Bulk modulus, volume per atom and formation energy for a set of crystals of three elements

Calculated bulk modulus, volume per atom and formation energy are tabulated for 11 crystals of three elements. Calculations were done with PET-OMat-S in UPET. The mean atomic mass is given by the chemical formula alone and was not calculated.

| crystal | bulk modulus (GPa) | volume per atom (Å³) | formation energy (eV/atom) | mean atomic mass (u) |
|---|---|---|---|---|
| Hf4CN3 (C2/m) | 249.5 | 11.896 | -1.6485 | 96 |
| Hf3MoN4 (Imm2) | 266.1 | 11.216 | -1.3896 | 86 |
| Mg6Te5Se (C2/m) | 48.9 | 25.708 | -0.8730 | 72 |
| ZrPdGe (half-Heusler) | 124.6 | 19.593 | -0.7792 | 90 |
| BaCaSb4 (Pm) | 31.4 | 32.981 | -0.6516 | 111 |
| PdPtSn2 (P-3m1) | 108.1 | 20.793 | -0.5550 | 135 |
| CoNi3Si8 (Pm-3m) | 146.2 | 13.097 | -0.3994 | 38 |
| PdPt7Se8 (Pm) | 113.1 | 20.363 | -0.3012 | 131 |
| Cu2BiS3 (P2_1/c) | 50.8 | 22.106 | -0.2132 | 72 |
| Ni3Cu3Sn2 (Pmm2) | 136.9 | 13.575 | -0.0829 | 76 |
| Co2TeC (Pmn2_1) | 138.1 | 13.489 | 0.2509 | 64 |

Hf3MoN4 has the highest bulk modulus in the table, at 266.1 GPa. BaCaSb4 has the lowest, at 31.4 GPa. The order by volume per atom is the exact reverse of the order by bulk modulus for every crystal in the table.